The table below holds calculated values of product of resistivity and mean free path, Poisson's ratio and elastic constant C11 for 9 crystals of the CsCl type. All of them come from r2SCAN runs in the unnamed plane-wave code.

```
crystal  resistivity × mean free path (×10⁻¹⁶ Ω m²)  Poisson's ratio  C11 (GPa)
ScAl                                          19.80            0.261      99.58
CaPd                                          17.11            0.341      82.02
CaCd                                          10.57            0.247      49.67
LiMg                                           9.77            0.222      38.06
MgAg                                           9.29            0.307      87.95
MgAu                                           8.84            0.342     110.95
ZnAu                                           8.30            0.424     141.97
BePd                                           7.81            0.336     252.36
ScRu                                           6.51            0.333     262.76
```

The product of resistivity and mean free path peaks at 19.80 ×10⁻¹⁶ Ω m² for ScAl and bottoms out at 6.51 ×10⁻¹⁶ Ω m² for ScRu. The product of resistivity and mean free path and the elastic constant C11 largely move in opposite directions. ScAl and LiMg go against this tendency: ScAl has the larger product of resistivity and mean free path (19.80 ×10⁻¹⁶ Ω m² against 9.77 ×10⁻¹⁶ Ω m²), yet its elastic constant C11 is higher (99.58 GPa against 38.06 GPa).